Table of densities for crystals that contain oxygen

r2SCAN calculations in the unnamed code gave the densities listed here for 12 crystals that contain oxygen. The mean atomic mass is not a calculated result but follows from the formula.

```
crystal              density (g/cm³)  mean atomic mass (u)
CO2 (Imma)                      2.22                    15
Nb2O5 (C2/m)                    4.50                    38
Cs2O2 (Immm)                    4.70                    74
TiO (WC type)                   5.53                    32
SnO (P-62m)                     6.70                    67
HfSiO4 (I4_1/amd)               6.95                    45
CoO (CsCl type)                 6.98                    37
Sn2O (CdI2 type)                7.13                    84
Cu2O (antifluorite)             7.20                    48
PbSbBrO2 (Cmcm)                 7.26                    88
HfO2 (I4/m)                     8.20                    70
Hf2O (P6_3/mmc)                13.34                   124
```

Of all entries, Hf2O has the highest density (13.34 g/cm³) and CO2 the lowest density (2.22 g/cm³). In most cases, a crystal with a higher density also has a higher mean atomic mass.

CoO and Cs2O2 are an exception. With 6.98 g/cm³ against 4.70 g/cm³, CoO has the higher density, yet its mean atomic mass of 37 u is lower than the 74 u of Cs2O2. The lower density of Cs2O2 comes from its larger volume per atom: 26.3 Å³, against 8.9 Å³ for CoO. This outweighs its heavier atoms. Averaged over the 3 crystals that contain hafnium, the density is 9.50 g/cm³. For the others it is 5.80 g/cm³.